**Table of distance to the site's neighbours, maximum gap near the Fermi level and change in volume per atom: point defects in crystals that contain phosphorus**

I used the unnamed code with PBE to calculate the distance to the site's neighbours, maximum gap near the Fermi level and change in volume per atom of the 8 point defects in crystals that contain phosphorus in this table.

\begin{tabular}{lrrrrr}
\hline
crystal & crystal structure & defect & mean distance to neighbours (Å) & max. gap near the Fermi level (eV) & change in volume (\%) \\
\hline
AlGa2In3P6 & Cm & C-doped, cell of 36 atoms & 2.1733 & 0.926 & -2.6 \\
Ga3As2P & P3m1 & C-doped, +0.5\% biaxial strain in the (0001) plane, cell of 24 atoms & 2.0974 & 0.255 & -1.3 \\
In6AsP5 & C222 & Mg-doped, cell of 24 atoms & 2.5600 & 0.423 & -0.6 \\
InP & wurtzite & Cd-doped, cell of 36 atoms & 2.5752 & 0.502 & -0.2 \\
Ga5InAsP5 & P3m1 & 5\% Ti & 2.4547 & 0.290 & 0.4 \\
AlInP2 & P-4m2 & Sn-doped, cell of 32 atoms & 2.5962 & 1.224 & 0.4 \\
Ga5In2As2P5 & R3m & S-doped, cell of 42 atoms & 2.5049 & 0.218 & 0.4 \\
Al2In5AsP6 & Imm2 & Hg-doped, cell of 28 atoms & 2.5810 & 0.637 & 1.5 \\
\hline
\end{tabular}

I get the largest change in volume per atom for Hg-doped Al2In5AsP6, at 1.5 %, and the smallest change in volume per atom for C-doped AlGa2In3P6, at -2.6 %. Sorting by change in volume per atom roughly sorts by distance to the site's neighbours too, since larger changes in volume per atom tend to come with larger distances to the site's neighbours.

I note Ga5InAsP5 with 5% Ti against Mg-doped In6AsP5 as an exception: the change in volume per atom is 0.4 % vs. -0.6 %, so the change in volume per atom of Ga5InAsP5 with 5% Ti is larger, while its distance to the site's neighbours, 2.4547 Å, is smaller than the 2.5600 Å I get for Mg-doped In6AsP5. I see the same break in the pattern for S-doped Ga5In2As2P5 compared with Cd-doped InP. S-doped Ga5In2As2P5 has a larger change in volume per atom, 0.4 % to -0.2 %, while its distance to the site's neighbours (2.5049 Å) is smaller than that of Cd-doped InP (2.5752 Å).